Computed elastic constant C33 and bulk modulus of crystals of space group I4mm

For 8 crystals of space group I4mm, the table reports elastic constant C33 and bulk modulus. All entries come from MACE-MPA-0 calculations run in MACE 0.3.16.

```
crystal	C33 (GPa)	bulk modulus (GPa)
LaBiTeO2	102.78	75.0
YBiTeO2	113.03	77.3
ScBiTeO2	127.18	78.9
HfGaNi2As	214.76	151.5
HfTa2Nb2N5	452.43	334.9
ZrHfTiN3	483.05	268.7
TaNbVC3	612.74	317.2
TiTa3VC5	690.87	331.3
```

Sorting by elastic constant C33 shows a tendency: the higher the elastic constant C33, the higher the bulk modulus, with some departures. Consider TaNbVC3 and HfTa2Nb2N5. Although the elastic constant C33 of TaNbVC3 is higher (612.74 GPa against 452.43 GPa), its bulk modulus is lower: 317.2 GPa against 334.9 GPa. Mean bulk modulus: 77.1 GPa for the 3 crystals that contain tellurium, 280.7 GPa for the others. Along the series ScBiTeO2 78.9 GPa, YBiTeO2 77.3 GPa, LaBiTeO2 75.0 GPa, only one element changes, moving down its group, and the bulk modulus falls at each step. HfTa2Nb2N5 has the highest bulk modulus in the table, at 334.9 GPa, and LaBiTeO2 the lowest, at 75.0 GPa.